## Properties of films with (100) faces: surface energy and mean nearest-neighbour distance

Calculations with PET-OMat-S, performed in UPET, provide the surface energy and mean nearest-neighbour distance of the 9 films with (100) faces shown below.

| crystal | crystal structure | film | surface energy (J/m²) | mean nearest-neighbour distance (Å) |
|---|---|---|---|---|
| TiMo5(100) | P2/m | 5.5 Å | 2.991 | 2.53 |
| TiSi2(100) | Fddd | 7.2 Å | 2.014 | 2.47 |
| YScAlN3(100) | C2/m | 14.4 Å | 1.897 | 2.06 |
| SiO2(100) | rutile | 4.2 Å | 0.938 | 1.70 |
| CaCoNiAs2(100) | I-4m2 | 6.0 Å | 0.921 | 2.42 |
| LaMg2Zn2(100) | I4/mmm | 6.5 Å | 0.795 | 2.79 |
| CuSe2(100) | Pnnm | 7.6 Å | 0.409 | 2.38 |
| NbVO4(100) | Imm2 | 6.0 Å | 0.370 | 1.88 |
| Pb2SeS(100) | P4/nmm | 8.6 Å | 0.223 | 2.83 |

The largest mean nearest-neighbour distance belongs to Pb2SeS(100) (2.83 Å), the smallest to SiO2(100) (1.70 Å). Within this set, the mean nearest-neighbour distance does not follow the surface energy in any recognizable way. In terms of surface energy, SiO2(100) (0.938 J/m²) and CaCoNiAs2(100) (0.921 J/m²) are almost indistinguishable. Their mean nearest-neighbour distance, however, is 1.70 Å and 2.42 Å respectively.